### Crystals of two elements: densities of states near the Fermi level

Below you'll find densities of states near the Fermi level of 7 crystals of two elements, as calculated with r2SCAN in VASP. Before these runs, all structures were relaxed with PBE. Keep in mind that the mean atomic mass is simply worked out from the formula.

```
crystal  structure  DOS within 0.2 eV of the Fermi level (states/eV per atom)  mean atomic mass (u)
Mo3B2       P4/mbm                                                       0.51                    62
Ge3C           R3m                                                       0.13                    57
Li2F     CdI2 type                                                       0.13                    11
ZrSb2         Fddd                                                       0.61                   112
Pt2Si     P6_3/mmc                                                       0.39                   139
LiCu2       I4/mmm                                                       0.29                    45
CoPt          R-3m                                                       0.90                   127
```

Crystals with a higher density of states near the Fermi level mostly have a higher mean atomic mass as well, though not in every case. Not every crystal follows the trend. For ZrSb2 the density of states near the Fermi level is 0.61 states/eV per atom, higher than the 0.39 states/eV per atom of Pt2Si, and still its mean atomic mass (112 u) is lower than that of Pt2Si (139 u).